Young's modulus, Poisson's ratio, density of states near the Fermi level and Debye temperature of crystals that contain tantalum, calculated values

Using VASP at the PBEsol level, I obtained the Young's modulus, Poisson's ratio, density of states near the Fermi level and Debye temperature of 12 crystals that contain tantalum, as listed below.

```
crystal,Young's modulus (GPa),Poisson's ratio,DOS within 0.2 eV of the Fermi level (states/eV per atom),elastic Debye temperature (K)
Ta3Mo (P4/mmm),165.6,0.38,1.10,256
Ta2Mo (Fmmm),195.8,0.36,0.86,286
TaRuW2 (F-43m),325.3,0.32,0.74,356
TaMo2 (Fmmm),284.5,0.32,0.50,383
Ta3Sb (Pm-3n),239.4,0.30,0.35,311
Ta2Si (I4/mcm),297.6,0.28,0.56,385
Ta2WMoC4 (Pmm2),496.3,0.26,0.54,577
Zr2TaNbN4 (P-6m2),436.3,0.26,0.37,630
ZrTa3Al2C2 (P3m1),302.3,0.23,0.34,471
ZrTa2C3 (Immm),528.2,0.21,0.29,627
TaVN2 (Imm2),612.8,0.21,0.10,734
Ta2Si3Ge (P4mm),335.8,0.20,0.27,509
```

Among these crystals, the density of states near the Fermi level of Ta3Mo is highest, at 1.10 states/eV per atom, while that of TaVN2 is lowest, at 0.10 states/eV per atom. Crystals with a higher density of states near the Fermi level mostly have a higher Poisson's ratio as well. The tendency does not hold for Ta2WMoC4 and Ta3Sb: although the density of states near the Fermi level of Ta2WMoC4 (0.54 states/eV per atom) is higher than that of Ta3Sb (0.35 states/eV per atom), the Poisson's ratio of Ta2WMoC4 (0.26) is lower than that of Ta3Sb (0.30). Split into two groups, the table gives a mean density of states near the Fermi level of 0.75 states/eV per atom for the 4 crystals that contain molybdenum and 0.38 states/eV per atom for all others.